What this table holds is the mean nearest-neighbour distance and minimum direct gap of 6 films that contain bismuth. None of it is measured: every value comes from LDA calculations run in VASP.

| crystal | crystal structure | film | mean nearest-neighbour distance (Å) | minimum direct gap (eV) |
|---|---|---|---|---|
| GaInBiAs(11-20) | P3m1 | 8.7 Å | 2.531 | 0.69 |
| Bi2SeO2(101) | I4/mmm | 11.0 Å | 2.344 | 1.41 |
| Al2BiAs(11-20) | R3m | 8.4 Å | 2.509 | 1.08 |
| Ga4BiSbP2(11-20) | – | 8 Å, Bi at the surface | 2.405 | 1.07 |
| BiSb3Te4S2(010) | Cm | 4.2 Å | 2.617 | 1.06 |
| Li2NbBiO6(11-20) | R-3 | 10.3 Å | 1.926 | 1.08 |

- BiSb3Te4S2(010) comes out with the largest mean nearest-neighbour distance in the table, 2.617 Å, while Li2NbBiO6(11-20) has the smallest, 1.926 Å.
- If you sort by minimum direct gap, the mean nearest-neighbour distances tend to drop as you go, so a larger minimum direct gap mostly goes with a smaller mean nearest-neighbour distance.
- The tendency does not hold for every pair. Bi2SeO2(101) has the larger minimum direct gap (1.41 eV against 1.08 eV for Li2NbBiO6(11-20)), yet its mean nearest-neighbour distance of 2.344 Å is larger than that of Li2NbBiO6(11-20), at 1.926 Å.
- With minimum direct gaps of 1.06 eV and 1.08 eV, BiSb3Te4S2(010) and Li2NbBiO6(11-20) are practically level, while their mean nearest-neighbour distances, 2.617 Å and 1.926 Å, differ clearly.